# Chromium vacancies: maximum shift of a host atom and outward shift of the neighbours

I calculated the maximum shift of a host atom and outward shift of the neighbours of 10 chromium vacancies with PET-OMat-S, using UPET 0.3.1, and collected the results in the following table.

```
crystal   crystal structure                                      defect  max. shift of a host atom (Å)  mean outward shift of neighbours (Å)
NbCr2           cubic Laves                Cr vacancy, cell of 23 atoms                          0.075                                  -0.1
Cr2AlC             P6_3/mmc                Cr vacancy, cell of 31 atoms                          0.077                                  -0.1
Cr2MoSi6               C222                Cr vacancy, cell of 35 atoms                          0.084                                   0.0
CrSb2                I4/mcm                Cr vacancy, cell of 23 atoms                          0.067                                   0.0
CrAlFe2             Heusler                Cr vacancy, cell of 31 atoms                          0.049                                   0.0
Cr4Se3S3                 R3  Cr vacancy (site 2 of 4), cell of 29 atoms                          0.183                                   0.1
CrGeTe3                   –         Cr vacancy, sheet, cell of 29 atoms                          0.169                                   0.2
CrGaO3                  R3c                Cr vacancy, cell of 39 atoms                          0.205                                   0.2
CrAuO2                 R-3m                Cr vacancy, cell of 27 atoms                          0.200                                   0.2
CrAg2O2               P-3m1                Cr vacancy, cell of 34 atoms                          0.265                                   0.2
```

The largest maximum shift of a host atom in the table was found for the Cr vacancy in CrAg2O2, at 0.265 Å, while the smallest maximum shift of a host atom was that of the Cr vacancy in CrAlFe2, at 0.049 Å. I found that a larger maximum shift of a host atom usually went together with a larger outward shift of the neighbours. This did not hold for the Cr vacancy in Cr2AlC and the Cr vacancy in CrAlFe2. The maximum shift of a host atom of the Cr vacancy in Cr2AlC was larger, 0.077 Å against 0.049 Å, yet its outward shift of the neighbours was smaller, -0.1 Å against 0.0 Å. For the 3 crystals that contain oxygen, the mean maximum shift of a host atom came to 0.223 Å, compared with 0.101 Å for all the others.